# Calculated elastic constant C44, Young's modulus and elastic constant C11 for a set of crystals of space group R-3

For 13 crystals of space group R-3, elastic constant C44, Young's modulus and elastic constant C11 were calculated with MACE-MPA-0 in MACE and are tabulated below.

```
crystal	C44 (GPa)	Young's modulus (GPa)	C11 (GPa)
Li16Ta2As8O	22.5	58.6	70.0
MgNi4S6	25.6	75.6	144.4
La2YGaO6	32.6	115.4	224.0
TaPb2BiO6	41.5	93.8	148.0
LaScB2O6	42.0	125.3	235.3
TaCd2BiO6	52.8	142.7	241.4
MgZrB2O6	59.7	183.5	288.5
Y6MoO12	67.1	157.8	208.6
La4ZrHf2O12	72.2	182.7	287.5
Mg3SeO6	75.6	189.5	244.4
VCrO3	84.3	208.5	324.2
Li2PtOsO6	85.9	178.3	233.3
La2AlGaO6	86.8	235.2	312.4
```

The elastic constant C44 is highest for La2AlGaO6, at 86.8 GPa, and lowest for Li16Ta2As8O, at 22.5 GPa. Where the elastic constant C44 is higher, the Young's modulus is usually higher too. Counter to this, the Young's modulus of Li2PtOsO6 (178.3 GPa) is lower than that of MgZrB2O6 (183.5 GPa), although Li2PtOsO6 has the higher elastic constant C44 (85.9 GPa against 59.7 GPa). Crystals that contain tantalum (3 in total) average 38.9 GPa in elastic constant C44, the others 63.2 GPa.